## Calculated formation energy, lattice parameter a and density of crystals of space group P6_322

For 13 crystals of space group P6_322 we have calculated the formation energy, lattice parameter a and density with MACE-MPA-0, using MACE 0.3.16, and the results are collected in the following table.

```
crystal   formation energy (eV/atom)  a (Å)  density (g/cm³)
SiO2                          -2.978   5.11            2.045
CrAl5                         -0.054   4.81            3.527
Al5Mo                         -0.245   4.89            4.212
TaAl5                         -0.198   4.95            5.557
Mg2NiTe3                      -0.461   7.20            5.562
RuO3                          -0.858   4.83            5.565
V3N                           -0.685   4.87            5.914
Zr3O                          -1.435   5.68            6.576
Zr3C2N                        -1.087   5.64            6.775
MgNi2Te3                      -0.252   7.15            6.832
ReO3                          -1.692   4.92            8.121
Co3N                           0.036   4.54            8.409
Cu5W                           0.323   4.51           10.976
```

Of all the crystals in the table, Cu5W has the highest density, 10.976 g/cm³, and SiO2 the lowest, 2.045 g/cm³. One looks in vain here for a clear link between the density and the lattice parameter a. If we separate the 3 crystals that contain aluminium from the rest, the mean density is 4.432 g/cm³ in the first group and 6.678 g/cm³ in the second.